**Selected crystals of space group P4/mmm and their calculated mean nearest-neighbour distance, elastic constant C33 and elastic constant C13**

For 17 crystals of space group P4/mmm, the mean nearest-neighbour distance, elastic constant C33 and elastic constant C13 given here were obtained from calculations with PET-OMat-S, performed in UPET 0.3.1.

```
crystal      mean nearest-neighbour distance (Å)  C33 (GPa)  C13 (GPa)
Ru6SiGe                                    2.658      291.2      216.7
TaRh6W                                     2.723      401.8      191.0
TiRh2W                                     2.734      348.1      164.6
NbCo2Ru                                    2.639      327.1      160.2
Al8Co3Ni4Rh                                2.495      196.4      149.9
Al5Ni4Pt                                   2.519      202.3      146.5
Pt4SiGe                                    2.497      219.3      136.9
TiAlN2                                     2.077      357.4      124.2
Al4NiCu3                                   2.544      125.7      122.8
RbYV2O6                                    2.088      373.1      103.2
ZrCrN2                                     2.198      421.2      101.5
VAl                                        2.666      225.3       99.0
Al5RhWMo                                   2.710      283.4       94.8
MnAlInNi                                   2.617      141.6       88.2
Ti2Al9W                                    2.780      157.9       86.1
Ba2VBiO6                                   2.196      223.9       51.8
CoCuSn4                                    2.724      101.3       39.5
```

The values of the mean nearest-neighbour distance span the interval between 2.077 Å, found for TiAlN2, and 2.780 Å, found for Ti2Al9W. In the present set, the elastic constant C33 offers no clear indication of the mean nearest-neighbour distance.